The table below lists the maximum zone-centre phonon frequency without LO shift and formation energy of 13 crystals of space group I-4m2 that contain sulfur, all calculated with PET-MAD-S 1.6 in UPET 0.3.1.

| crystal | max. phonon at Γ, no LO shift (cm⁻¹) | formation energy (eV/atom) |
|---|---|---|
| Zn4SnS5 | 322.86 | −0.802 |
| MgZn2SeS2 | 365.71 | −1.179 |
| ScGeSbS4 | 307.27 | −0.848 |
| ZrSeSN2 | 655.48 | −0.164 |
| Cd2PbS3 | 275.22 | −0.675 |
| GeAs2Te2S2 | 221.74 | 0.131 |
| YGeSbS4 | 257.37 | −0.942 |
| MgCu2SeS2 | 349.07 | −0.655 |
| YInMoSnS8 | 503.53 | −0.754 |
| Hg5SeS4 | 249.82 | −0.230 |
| SnAs2Te2S2 | 240.36 | 0.125 |
| InGeSbS4 | 274.53 | −0.325 |
| W4SN | 429.59 | 0.465 |

The formation energy did not follow the maximum zone-centre phonon frequency without LO shift in any clear way across these crystals. Of the crystals in the table, W4SN had the highest formation energy, at 0.465 eV/atom, and MgZn2SeS2 the lowest formation energy, at −1.179 eV/atom. Whether all of these crystals can be made was not settled by these calculations. Some of them exist only on paper.